# Fermi velocities of crystals that contain tantalum

We calculated the Fermi velocities of 7 crystals that contain tantalum with PW91, using FLEUR. The results are summarized in the table. These calculations start from structures that had already been relaxed with PBE. The mean atomic mass in the table follows from the chemical formula alone.

```json
[
  {"crystal": "TaAlCoNi", "structure": "P4mm", "mean Fermi velocity (×10⁵ m/s)": 3.3, "mean atomic mass (u)": 81.4},
  {"crystal": "TaN", "structure": "NiAs type", "mean Fermi velocity (×10⁵ m/s)": 4.1, "mean atomic mass (u)": 97.5},
  {"crystal": "TaNb", "structure": "Cmme", "mean Fermi velocity (×10⁵ m/s)": 4.4, "mean atomic mass (u)": 136.9},
  {"crystal": "TaMoN2", "structure": "Imm2", "mean Fermi velocity (×10⁵ m/s)": 4.8, "mean atomic mass (u)": 76.2},
  {"crystal": "TaNb", "structure": "Cmmm", "mean Fermi velocity (×10⁵ m/s)": 5.4, "mean atomic mass (u)": 136.9},
  {"crystal": "TaGe2", "structure": "I4/mmm", "mean Fermi velocity (×10⁵ m/s)": 7.7, "mean atomic mass (u)": 108.7},
  {"crystal": "TaNbC2", "structure": "P4/mmm", "mean Fermi velocity (×10⁵ m/s)": 8.5, "mean atomic mass (u)": 74.5}
]
```

Of all entries, TaAlCoNi shows the lowest Fermi velocity, 3.3 ×10⁵ m/s, while TaNbC2 shows the highest, 8.5 ×10⁵ m/s. There is no clear connection between the mean atomic mass and the Fermi velocity of these crystals.